Worked example: outward shift of the neighbours, maximum shift of a host atom and defect formation energy of point defects in crystals that contain oxygen

The table below lists the outward shift of the neighbours, maximum shift of a host atom and defect formation energy of 12 point defects in crystals that contain oxygen, all calculated with PET-OMat-S in UPET.

| crystal | crystal structure | defect | mean outward shift of neighbours (Å) | max. shift of a host atom (Å) | defect formation energy (eV) |
|---|---|---|---|---|---|
| AlGa3O6 | Cm | Al vacancy, cell of 39 atoms | 0.25 | 0.454 | 11.9 |
| YGaIn2O6 | R3 | In vacancy (site 1 of 2), cell of 39 atoms | 0.25 | 0.383 | 8.1 |
| LaAlO3 | Cmcm | Al vacancy (site 2 of 2), cell of 29 atoms | 0.16 | 0.324 | 11.7 |
| KTaO3 | cubic perovskite | Ta vacancy, cell of 34 atoms | 0.15 | 0.195 | 17.6 |
| Al2O3 | C2/m | O vacancy (site 1 of 3), cell of 29 atoms | -0.06 | 0.188 | 1.4 |
| HfGeO4 | I4_1/a | Hf-on-Ge antisite, cell of 24 atoms | 0.17 | 0.175 | -5.0 |
| YScO3 | R3c | Y-on-Sc antisite, cell of 30 atoms | 0.10 | 0.137 | 0.2 |
| MgAlInO4 | R3m | In-on-Mg antisite, cell of 28 atoms | 0.10 | 0.132 | 4.2 |
| HfSiO4 | I4_1/amd | Si vacancy, cell of 35 atoms | 0.09 | 0.121 | 14.6 |
| GaBO3 | R-3c | B vacancy, cell of 39 atoms | 0.09 | 0.092 | 10.2 |
| Zr6P2O | C2/m | Zr vacancy (15-fold site), cell of 26 atoms | 0.06 | 0.086 | 2.8 |
| BaTiO3 | P4mm | Ba vacancy, −1% biaxial strain in the (001) plane, cell of 39 atoms | 0.05 | 0.079 | 7.7 |

The maximum shift of a host atom and the outward shift of the neighbours tend to rise together: where the maximum shift of a host atom is larger, the outward shift of the neighbours is usually larger too. A case that runs against it is the O vacancy in Al2O3, whose maximum shift of a host atom of 0.188 Å exceeds the 0.121 Å of the Si vacancy in HfSiO4, while its outward shift of the neighbours of -0.06 Å is smaller than the value for the Si vacancy in HfSiO4, 0.09 Å. We find another departure from the pattern in the Ta vacancy in KTaO3 and the Hf-on-Ge antisite in HfGeO4. With 0.195 Å, the maximum shift of a host atom of the Ta vacancy in KTaO3 is larger than the 0.175 Å of the Hf-on-Ge antisite in HfGeO4, and yet the outward shift of the neighbours of the Ta vacancy in KTaO3, 0.15 Å, is smaller than that of the Hf-on-Ge antisite in HfGeO4, 0.17 Å. Among the crystals, 3 contain gallium. Their mean maximum shift of a host atom is 0.310 Å, against 0.160 Å for the others. Each defect is neutral, and its energy is calculated for atoms exchanged with the pure elements.